# Computed work function and density of states near the Fermi level across films that contain ruthenium

Calculated with PBEsol in CP2K 2026.2, the work function and density of states near the Fermi level of 17 films that contain ruthenium are collected in the table below. Structures used here had been relaxed beforehand with r2SCAN.

| crystal | crystal structure | film | work function (eV) | DOS within 0.2 eV of the Fermi level (states/eV per atom) |
|---|---|---|---|---|
| NiRu(11-20) | R-3m | 6.5 Å | 4.73 | 1.77 |
| TiRuO4(100) | P-42_1m | 7.0 Å | 6.29 | 0.77 |
| RuB2(100) | Pmmn | 8.6 Å | 5.14 | 0.29 |
| HfRu(110) | CsCl type | 18.1 Å | 4.42 | 0.44 |
| Al5Ni2PtRu2(110) | P4/mmm | 6.4 Å | 4.82 | 0.50 |
| PdRuSiGe(100) | P2_1 | 14.4 Å | 4.42 | 0.29 |
| IrRuSi2(110) | P4/mmm | 10.5 Å | 5.06 | 0.32 |
| RuRe3(100) | Imm2 | 6.8 Å | 4.72 | 0.69 |
| VRu(110) | CsCl type | 12.6 Å | 4.89 | 1.32 |
| BaRu2As2(101) | I4/mmm | 7.8 Å | 4.23 | 0.91 |
| V2RuMo(110) | Heusler | 6.4 Å | 4.97 | 0.85 |
| Al5CoRu4(110) | P4/mmm | 8.3 Å | 5.02 | 0.97 |
| NiRuSiGe(100) | P2_1 | 13.9 Å | 4.37 | 0.46 |
| Al4CoNiRu2(100) | I4/mmm | 4.2 Å | 5.01 | 1.23 |
| TiRu(110) | CsCl type | 17.2 Å | 4.65 | 0.50 |
| PtRu(11-20) | WC type | 5.5 Å | 5.09 | 1.73 |
| Al3Ni2Ru(100) | Cmmm | 6.1 Å | 4.85 | 0.62 |

No clear relation between work function and density of states near the Fermi level shows up in this table.